Crystals that contain zinc and their calculated elastic constant C44, elastic constant C12 and Poisson's ratio

For 16 crystals that contain zinc we calculated the elastic constant C44, elastic constant C12 and Poisson's ratio with Stillinger-Weber in LAMMPS, and the table collects the results. Unlike the other columns, the mean atomic mass is fixed by the formula alone.

| crystal | structure | C44 (GPa) | mean atomic mass (u) | C12 (GPa) | Poisson's ratio |
|---|---|---|---|---|---|
| Zn7HgTe2S6 | P3m1 | 25.60 | 69.1 | 90.2 | 0.35 |
| Zn6CdHgS8 | P3m1 | 24.23 | 60.1 | 60.7 | 0.34 |
| Zn2CdS3 | P3m1 | 28.16 | 56.6 | 56.4 | 0.32 |
| CdZnS2 | R3m | 32.27 | 60.5 | 51.8 | 0.29 |
| Zn4Te3Se | R3m | 23.62 | 90.4 | 49.4 | 0.32 |
| Zn2Cd4TeS5 | P3m1 | 32.81 | 72.4 | 48.7 | 0.28 |
| Zn5HgTe5S | P3m1 | 20.08 | 99.8 | 46.0 | 0.34 |
| ZnCd2S3 | P3m1 | 34.89 | 64.4 | 45.3 | 0.27 |
| Zn2CdHgSe4 | R3m | 20.62 | 95.0 | 44.8 | 0.31 |
| Zn3Cd2Se4S | R3m | 27.67 | 76.9 | 43.5 | 0.28 |
| ZnCd3S4 | P-43m | 43.40 | 66.4 | 43.1 | 0.25 |
| ZnCd2HgSe4 | P3m1 | 22.47 | 100.8 | 40.5 | 0.30 |
| ZnCd3Se4 | P-43m | 36.45 | 89.8 | 40.4 | 0.27 |
| Zn3HgTe4 | P3m1 | 15.73 | 113.4 | 38.5 | 0.33 |
| ZnCd2HgSe4 | P-4m2 | 29.45 | 100.8 | 30.7 | 0.29 |
| ZnCdTe2 | P-4m2 | 21.34 | 108.2 | 28.3 | 0.32 |

In general, a higher elastic constant C44 comes with a lower Poisson's ratio in this table, with some exceptions. Zn7HgTe2S6 and Zn2CdHgSe4 go against the trend. Zn7HgTe2S6 has the higher elastic constant C44 of the two (25.60 GPa versus 20.62 GPa), but its Poisson's ratio of 0.35 is higher than the 0.31 we get for Zn2CdHgSe4. Of all the crystals here, ZnCd3S4 has the highest elastic constant C44, at 43.40 GPa, and Zn3HgTe4 has the lowest, at 15.73 GPa. If we split the table, the 7 crystals that contain mercury average 22.60 GPa in elastic constant C44, and the others average 31.18 GPa. Whether all of these crystals can be made is not something these calculations show. Some exist only on paper.